# A comparison of bulk modulus, formation energy and Poisson's ratio across crystals of space group R3c

For 11 crystals of space group R3c, the bulk modulus, formation energy and Poisson's ratio were calculated with SevenNet-l3i5 using SevenNet, and the results are gathered in the following table.

```
crystal   bulk modulus (GPa)  formation energy (eV/atom)  Poisson's ratio
TiAlO3                209.44                      -2.860           0.3311
Au3AsSe3               26.32                      -0.064           0.3355
YTiO3                 141.18                      -3.173           0.3438
AlInO3                167.32                      -2.233           0.2678
ScAlO3                184.91                      -3.231           0.2788
ZnSiO3                229.55                      -1.991           0.2715
YGaO3                 130.17                      -2.653           0.2960
ScInO3                160.15                      -2.524           0.3224
RuBiO3                138.29                      -0.934           0.3691
AlGaO3                211.18                      -2.411           0.2811
HfZnO3                146.49                      -2.640           0.2877
```

The highest formation energy in the table is found for Au3AsSe3, namely -0.064 eV/atom, and the lowest for ScAlO3, namely -3.231 eV/atom. For the crystals considered here, knowing the bulk modulus says little about the formation energy, as no consistent relation between them can be seen.